**A table of Young's modulus, Poisson's ratio and maximum zone-centre phonon frequency without LO shift for crystals of space group Immm**

We calculated the Young's modulus, Poisson's ratio and maximum zone-centre phonon frequency without LO shift of 15 crystals of space group Immm with MACE-MPA-0, using MACE 0.3.16, and collected the results in the table.

```
crystal	Young's modulus (GPa)	Poisson's ratio	max. phonon at Γ, no LO shift (cm⁻¹)
GaIn2Te3	47	0.30	101.76
SnPb2TeSe2	49	0.30	120.92
AgAuBi2	32	0.40	127.86
CdPb2Se2S	55	0.31	195.48
Ni2Pd	193	0.32	214.57
Ni2Au	138	0.35	218.82
MnFeNi5Pd	241	0.29	292.66
KNi2Sb2P2	41	0.34	313.08
VW2Si6	413	0.24	391.20
Ce2HfO6	177	0.35	567.84
Ta2CrC3	387	0.29	598.10
HfTa4C5	559	0.24	637.74
LuAl2N3	324	0.26	665.85
SiSn3O8	234	0.29	772.06
HfSi2GeO8	352	0.25	901.20
```

As a rule, the higher the Young's modulus, the lower the Poisson's ratio, though not without exceptions. GaIn2Te3 and Ce2HfO6 break the rule: Ce2HfO6 has a higher Young's modulus (177 GPa against 47 GPa) and still a higher Poisson's ratio (0.35 against 0.30). Ni2Pd and SnPb2TeSe2 also break the trend. Of the two, Ni2Pd has the higher Young's modulus, 193 GPa compared with 49 GPa, yet its Poisson's ratio, 0.32, is higher than that of SnPb2TeSe2, 0.30. Take the 3 crystals that contain hafnium. Their mean Young's modulus is 363 GPa, against 180 GPa for the others.

Some of these crystals exist only on paper, and calculations like these do not show which of them can be made.